Calculations with r2SCAN in GPAW 26.7.0 gave the effective hole mass and band gap of the 6 crystals of space group Pm that contain carbon shown below.

| crystal | hole mass (mₑ) | band gap (eV) |
|---|---|---|
| Sr2CaMgC4O12 | 2.9 | 5.23 |
| Si3Ge2CN8 | 1.2 | 1.88 |
| Si3GeC2N8 | 1.0 | 2.03 |
| Si7SnC8 | 0.6 | 1.92 |
| ZrSiC2 | 0.6 | 0.49 |
| Si5SnC6 | 0.6 | 1.24 |

Sr2CaMgC4O12 shows the largest band gap of the set, 5.23 eV, and ZrSiC2 the smallest, 0.49 eV. Crystals with a larger band gap tend to have a larger effective hole mass as well. Compare Si3GeC2N8 and Si3Ge2CN8. The band gap is larger for Si3GeC2N8 (2.03 eV) than for Si3Ge2CN8 (1.88 eV), while the effective hole mass is smaller for Si3GeC2N8 (1.0 mₑ) than for Si3Ge2CN8 (1.2 mₑ).